The 14 crystals of space group Pmm2 in the table were treated with PBE in Quantum ESPRESSO 7.5, and their formation energies are given as calculated. Unlike the other columns, the mean atomic mass comes from the formula, not from the calculations.

```
crystal	mean atomic mass (u)	formation energy (eV/atom)
Sc2GeTe2Se2	82.2	-0.968
AlInSbAs	84.6	-0.219
Ba2TiSnO6	53.7	-2.599
RuPC	48.0	0.531
CuAg2Sb	100.3	0.102
AlAuPt10AsP	162.9	-0.323
GaIn3Sb3P	101.3	-0.104
MnFe3CoPd3	75.1	-0.003
CrMoN2	44.0	-0.395
Ca2TiSnO6	34.3	-2.586
GaInAsP	72.6	-0.286
Al3Sb3AsP5	56.3	-0.015
In4SbN3	77.9	0.229
Zn3In2Ni3	75.2	-0.034
```

The formation energy ranges from −2.599 eV/atom for Ba2TiSnO6 to 0.531 eV/atom for RuPC. No consistent trend links the mean atomic mass to the formation energy here.